Table of effective electron mass and band gap for crystals that contain nitrogen

All values in the following table come from PBEsol calculations in SIESTA and give the effective electron mass and band gap of 6 crystals that contain nitrogen. Before these calculations, all structures were relaxed with r2SCAN.

```
crystal	structure	electron mass (mₑ)	band gap (eV)
YIn4N5	C2/m	0.083	0.38
ScAl2InN4	P4mm	0.265	0.62
Sc2GaIn2N5	R3m	0.346	0.90
YAl4N5	C2/m	0.505	1.70
Zr3Si3N8	C2	0.669	1.48
ZrSi3Ge2N8	Cc	0.896	2.77
```

Looking at the effective electron mass, the values span from 0.083 mₑ for YIn4N5 to 0.896 mₑ for ZrSi3Ge2N8. On the whole, the band gap follows the effective electron mass: where the effective electron mass is larger, the band gap tends to be larger too. Zr3Si3N8 and YAl4N5 break the pattern: Zr3Si3N8 has the larger effective electron mass of the two (0.669 mₑ versus 0.505 mₑ), and still its band gap (1.48 eV) is smaller than that of YAl4N5 (1.70 eV). Taken as a group, the 3 crystals that contain indium have a mean effective electron mass of 0.231 mₑ, the others one of 0.690 mₑ. The band gaps here come from PBEsol, which usually gives values smaller than measured.